Below are 7 point defects in crystals that contain boron with their defect formation energy and density of states near the Fermi level. All values come from r2SCAN calculations run in VASP.

\begin{tabular}{lrrrr}
\hline
crystal & crystal structure & defect & defect formation energy (eV) & DOS within 0.4 eV of the Fermi level (states/eV per atom) \\
\hline
RuReB4 & P-6m2 & Re vacancy, cell of 23 atoms & 6.05 & 0.30 \\
ThRu3B2 & P6/mmm & Ru-on-B antisite, cell of 36 atoms & 4.17 & 0.59 \\
LaCo2B2 & I4/mmm & Co vacancy, cell of 24 atoms & 3.15 & 0.49 \\
Ru2B3 & P6\_3/mmc & Ru vacancy, cell of 39 atoms & 3.06 & 0.20 \\
LaLuRh6B4 & P6/mmm & Lu-on-Rh antisite, cell of 36 atoms & 1.64 & 0.35 \\
Mo3B2 & P4/mbm & H interstitial, cell of 31 atoms & 1.02 & 0.48 \\
Co9Ge4B2 & I-42m & H interstitial, cell of 31 atoms & 0.13 & 0.48 \\
\hline
\end{tabular}

We see no clear link between the defect formation energy and the density of states near the Fermi level among these crystals. The highest density of states near the Fermi level in the table belongs to the Ru-on-B antisite in ThRu3B2 (0.59 states/eV per atom), the lowest to the Ru vacancy in Ru2B3 (0.20 states/eV per atom). Only neutral defects are considered. Their energies assume atoms are exchanged with the pure elements.